For 9 point defects in crystals that contain selenium, the table gives the change in volume per atom and distance to the site's neighbours. The values come from calculations with PBE, carried out in VASP.

```
crystal     crystal structure                                            defect  change in volume (%)  mean distance to neighbours (Å)
InAgSe2                 I-42d                        Cd-doped, cell of 32 atoms                  -0.5                           2.6745
ZnIn2Se4                I-42m                                            10% Si                  -0.7                           2.3366
ZnHg2Te2Se              I-4m2                                             25% P                  -6.4                           2.4326
Nb4GaSe8                F-43m                                          3.12% Te                   0.5                           2.7345
YHSe                    P-6m2                        Bi-doped, cell of 24 atoms                   3.2                           3.0391
ZnSe                 wurtzite  5.56% Al, +2% biaxial strain in the (0001) plane                  -0.1                           2.4675
InCuSe2                 I-42d                                          12.5% Sn                   0.8                           2.7580
ZnCd5Se5S                  Cm                                            10% Au                  -1.0                           2.6053
MgHgSe2                 P-4m2                         S-doped, cell of 32 atoms                  -0.9                           2.5538
```

Among these crystals, Bi-doped YHSe reaches the largest change in volume per atom. The crystal with the smallest change in volume per atom is ZnHg2Te2Se with 25% P. The distance to the site's neighbours and the change in volume per atom mostly rise together in this table. The tendency does not hold for ZnCd5Se5S with 10% Au and ZnIn2Se4 with 10% Si. Although the distance to the site's neighbours is larger for ZnCd5Se5S with 10% Au, at 2.6053 Å compared with 2.3366 Å, its change in volume per atom of -1.0 % is smaller than the -0.7 % of ZnIn2Se4 with 10% Si. A mean change in volume per atom of -2.1 % holds for the 4 crystals that contain zinc. The rest have a mean of 0.6 %.